The table below lists the minimum direct gap, ionisation energy, surface energy and electron affinity of 6 films with (0001) faces, calculated with PBEsol in GPAW.

```
crystal      crystal structure    film  minimum direct gap (eV)  ionisation energy (eV)  surface energy (J/m²)  electron affinity (eV)
In2O3(0001)             P3_121   4.9 Å                     1.16                    6.75                    1.3                   5.621
Te(0001)                P3_121  11.9 Å                     0.52                    5.22                    0.3                   5.027
Lu2O3(0001)              P-3m1  17.2 Å                     3.65                    6.47                    0.9                   2.850
Na3Sb(0001)           P6_3/mmc   4.7 Å                     0.62                    2.78                    0.3                   2.160
Na3P(0001)            P6_3/mmc   8.8 Å                     0.52                    2.67                    0.4                   2.150
Bi2O3(0001)               R-3c   6.9 Å                     2.09                    3.73                    0.7                   1.647
```

As a tendency, a higher surface energy went with a larger minimum direct gap in this table. The trend did not hold for Na3P(0001) and Na3Sb(0001): Na3P(0001) had the higher surface energy (0.4 J/m², against 0.3 J/m² for Na3Sb(0001)), but its minimum direct gap, 0.52 eV, was smaller than that of Na3Sb(0001), 0.62 eV.